**Calculated density of states near the Fermi level and formation energy for crystals that contain nickel**

For 14 crystals that contain nickel, we calculated the density of states near the Fermi level and formation energy with PBE+D3(BJ), using VASP. The results are given below. Mean atomic masses are obtained from the formula and are not results of the calculations.

\begin{tabular}{lrrrr}
\hline
crystal & structure & DOS within 0.2 eV of the Fermi level (states/eV per atom) & mean atomic mass (u) & formation energy (eV/atom) \\
\hline
NiBBiN & P4/nmm & 0.23 & 73 & 0.11 \\
In2NiBi2 & I4mm & 0.55 & 141 & 0.04 \\
NiPtSe2 & R3m & 0.56 & 103 & -0.21 \\
NiTe2 & CdI2 type & 0.53 & 105 & -0.27 \\
NiPdTe4 & P2/m & 0.49 & 113 & -0.30 \\
Ni2Pt3Si3Ge2 & Cmmm & 0.41 & 93 & -0.31 \\
Ni2Ir3Si3Ge2 & Cmmm & 0.34 & 92 & -0.34 \\
NiS & P4/nmm & 1.05 & 45 & -0.36 \\
Co3Ni2Si3Ge2 & Cmmm & 0.56 & 52 & -0.38 \\
Ni2Ru3Si3Ge2 & Cmmm & 0.32 & 65 & -0.47 \\
NiO2 & Cmcm & 0.59 & 30 & -0.51 \\
VNiS4 & P-6m2 & 0.60 & 40 & -0.57 \\
FeNiO4 & R-3m & 0.48 & 30 & -0.91 \\
CrNiO4 & C2/m & 0.43 & 29 & -1.19 \\
\hline
\end{tabular}

Ordering the crystals by density of states near the Fermi level does not produce a recognizable trend in the formation energy. Values of the density of states near the Fermi level lie between 0.23 states/eV per atom, for NiBBiN, and 1.05 states/eV per atom, for NiS.